I calculated the degree of spin polarisation near the Fermi level and maximum atomic spin moment of 6 crystals of space group P2/m with PBE, using CP2K 2026.2, and the values are collected below. I used structures that had been relaxed beforehand with PBEsol.

| crystal | degree of spin polarisation (%) | max. spin moment of an atom (μB) |
|---|---|---|
| CaTiCd4Sb4 | 76.53 | 1.833 |
| Co2PtRh | 60.22 | 2.060 |
| Fe4Ni5Pt | 50.23 | 2.711 |
| MnCoSb4 | 39.40 | 2.584 |
| MnFe4Pt5 | 31.84 | 3.796 |
| TiCrAgS4 | 19.79 | 3.016 |

In general, where the maximum atomic spin moment is larger, the degree of spin polarisation near the Fermi level tends to be lower. Fe4Ni5Pt and MnCoSb4 go against this. Fe4Ni5Pt has the larger maximum atomic spin moment of the two (2.711 μB against 2.584 μB), but its degree of spin polarisation near the Fermi level of 50.23 % is higher than the 39.40 % of MnCoSb4. MnFe4Pt5 has the largest maximum atomic spin moment in the table (3.796 μB), and CaTiCd4Sb4 has the smallest maximum atomic spin moment (1.833 μB).